14 crystals that contain silicon, maximum zone-centre phonon frequency without LO shift and transverse speed of sound. All values calculated with PBE in CP2K.

```
crystal       structure  max. phonon at Γ, no LO shift (cm⁻¹)  transverse speed of sound (km/s)
SiO2             rutile                                   903                               6.9
TiSi2SnO8          Immm                                   812                               5.1
SnSiO4             Cmmm                                   789                               4.1
SiC         zinc blende                                   781                               7.8
Si5Sn              P3m1                                   484                               4.1
Si5Sn3               Pm                                   448                               3.2
RuSi              P2_13                                   437                               3.5
SrSi2            P4_132                                   405                               3.0
SrSi2         CdI2 type                                   403                               3.3
SiGe           wurtzite                                   395                               3.8
Si3Ge5            P-43m                                   392                               3.6
Ni3PtSiGe3           Pm                                   383                               2.6
WSiGe              I4mm                                   361                               3.7
SiGe7             P-43m                                   360                               3.2
```

The maximum zone-centre phonon frequency without LO shift of SiO2, 903 cm⁻¹, is the highest in the table. That of SiGe7, 360 cm⁻¹, is the lowest. Crystals with a higher transverse speed of sound mostly have a higher maximum zone-centre phonon frequency without LO shift as well. Against the tendency: transverse speed of sound 3.7 km/s for WSiGe and 3.0 km/s for SrSi2 (P4_132), maximum zone-centre phonon frequency without LO shift 361 cm⁻¹ and 405 cm⁻¹. The maximum zone-centre phonon frequency without LO shift of WSiGe is thus lower despite its higher transverse speed of sound. Crystals that contain oxygen (3 of them) average 835 cm⁻¹ in maximum zone-centre phonon frequency without LO shift. The remaining crystals average 441 cm⁻¹.